## Young's modulus, Debye temperature, elastic constant C12 and mean nearest-neighbour distance of crystals of three elements

The table below lists Young's modulus, Debye temperature, elastic constant C12 and mean nearest-neighbour distance for 21 crystals of three elements, all calculated with PET-MAD-S 1.6 in UPET.

```
crystal           Young's modulus (GPa)  elastic Debye temperature (K)  C12 (GPa)  mean nearest-neighbour distance (Å)
Al3In4P7 (R3m)                       93                          357.0       47.6                               2.4395
SiGe5N8 (I-4)                       299                          692.5      175.3                               1.8020
LiInSe2 (P3m1)                       35                          194.3       28.8                               2.5266
GeSn4Te5 (R-3m)                      57                          200.2       17.1                               3.1368
TiZnCl6 (R-3)                        53                          310.8       12.6                               2.3674
In2CS (R3m)                          83                          291.6       51.7                               2.2767
LiAgCl2 (P4/mmm)                     35                          224.9       38.0                               2.7119
MgZr2Ti (P4/mmm)                     67                          271.5       30.4                               3.0462
Si4Ge5Sn3 (P3m1)                     89                          313.8       42.1                               2.4761
NbWC (P4/nmm)                       343                          464.5      208.1                               2.1108
BeSnP2 (I-42d)                      120                          427.2       49.8                               2.2804
ScIn5N6 (P31m)                      140                          387.9      107.5                               2.1387
GePb3Se4 (Pm-3m)                     64                          199.8       15.3                               3.0390
Ti2AlRu (P3m1)                      138                          396.3       91.4                               2.6121
TlCuTe2 (I-42d)                      48                          171.6       38.5                               2.6588
Rb5CuSe3 (P-62m)                     16                          131.6       16.4                               2.9787
TeSO6 (R-3)                         356                          818.5       -6.2                               1.7000
Mg5Te3Se2 (R3m)                      40                          218.0       29.0                               2.6746
Ge2PbSe3 (P-3m1)                     81                          250.9       27.7                               2.8803
Zn4TeS3 (P3m1)                       80                          307.4       47.6                               2.3668
Cd6Te5Se (P-3m1)                     66                          210.2       34.1                               3.0014
```

GeSn4Te5 comes out with the largest mean nearest-neighbour distance, 3.1368 Å. The smallest mean nearest-neighbour distance belongs to TeSO6, at 1.7000 Å. Roughly speaking, mean nearest-neighbour distance runs against Debye temperature: a higher Debye temperature mostly goes with a smaller mean nearest-neighbour distance. Compare MgZr2Ti with LiInSe2: Debye temperature is 271.5 K and 194.3 K, mean nearest-neighbour distance is 3.0462 Å and 2.5266 Å. So MgZr2Ti has the higher Debye temperature but the larger mean nearest-neighbour distance. Ti2AlRu and In2CS are another exception: Ti2AlRu has the higher Debye temperature (396.3 K against 291.6 K), yet its mean nearest-neighbour distance is larger than that of In2CS (2.6121 Å against 2.2767 Å).